Calculated Debye temperature, Poisson's ratio, formation energy and bulk modulus for crystals that contain tantalum

The table below lists Debye temperature, Poisson's ratio, formation energy and bulk modulus for 12 crystals that contain tantalum, calculated with MACE-MPA-0 in MACE.

```
crystal,structure,elastic Debye temperature (K),Poisson's ratio,formation energy (eV/atom),bulk modulus (GPa)
TiTa2NbO8,P-1,468.0,0.343,-2.85,213.28
NaScTa2O6,Fm-3m,428.9,0.365,-2.64,207.15
Ta2Nb3N5,Cm,600.9,0.313,-1.09,405.64
TiTaNbIr9,P4mm,435.0,0.264,-0.67,355.69
TaNb2C3,P-3m1,649.6,0.269,-0.58,348.69
TaNb3Rh12,Im-3m,465.6,0.279,-0.54,271.28
TaIr2Mo,P4/mmm,370.1,0.307,-0.42,307.23
Ta3NbRu4,I4/mmm,297.4,0.356,-0.30,211.53
Ta3Mo5,Im-3m,352.6,0.354,-0.16,285.34
Ta4Co2WMo,P4/nmm,324.6,0.341,-0.11,246.37
Ta3Nb,Fm-3m,182.2,0.425,0.00,185.58
Ta3Nb3Zn4,Amm2,271.6,0.369,0.08,160.34
```

Bulk modulus and Poisson's ratio tend to move in opposite directions: where bulk modulus is higher, Poisson's ratio is usually lower. Ta2Nb3N5 and TaNb2C3 run against this tendency. Ta2Nb3N5 has the higher bulk modulus, 405.64 GPa against 348.69 GPa, yet its Poisson's ratio is higher: 0.313 against 0.269. Calculations like these say nothing about whether every crystal here can be made, and some are known only on paper.